For 6 point defects in crystals that contain vanadium I give here the substitution energy and density of states near the Fermi level. The values come from my own calculations with LDA, run in Quantum ESPRESSO.

| crystal | crystal structure | defect | substitution energy (eV) | DOS within 0.4 eV of the Fermi level (states/eV per atom) |
|---|---|---|---|---|
| Ti3V2Si3 | P6_3/mcm | Mn-doped, cell of 32 atoms | 0.23 | 0.698 |
| VO2 | P4_2/mnm | Cl-doped, cell of 24 atoms | 2.65 | 0.666 |
| VMnO4 | Cmmm | Pt-doped, cell of 24 atoms | 3.45 | 0.462 |
| ZrVC2 | P4/mmm | B-doped, cell of 32 atoms | −0.07 | 0.412 |
| Sc2VN3 | P-3m1 | Hf-doped, cell of 24 atoms | −1.45 | 0.331 |
| TaNbVN3 | P3m1 | O-doped, cell of 24 atoms | −1.08 | 0.151 |

Where one crystal has a higher density of states near the Fermi level than another, its substitution energy is usually higher too. Compare Mn-doped Ti3V2Si3 and Pt-doped VMnO4. Although the density of states near the Fermi level of Mn-doped Ti3V2Si3 (0.698 states/eV per atom) is higher than that of Pt-doped VMnO4 (0.462 states/eV per atom), the substitution energy of Mn-doped Ti3V2Si3 (0.23 eV) is lower than that of Pt-doped VMnO4 (3.45 eV). The highest substitution energy in the table belongs to Pt-doped VMnO4 (3.45 eV), the lowest to Hf-doped Sc2VN3 (−1.45 eV). Defect energies in this entry are for neutral defects whose atoms are exchanged with the pure elements.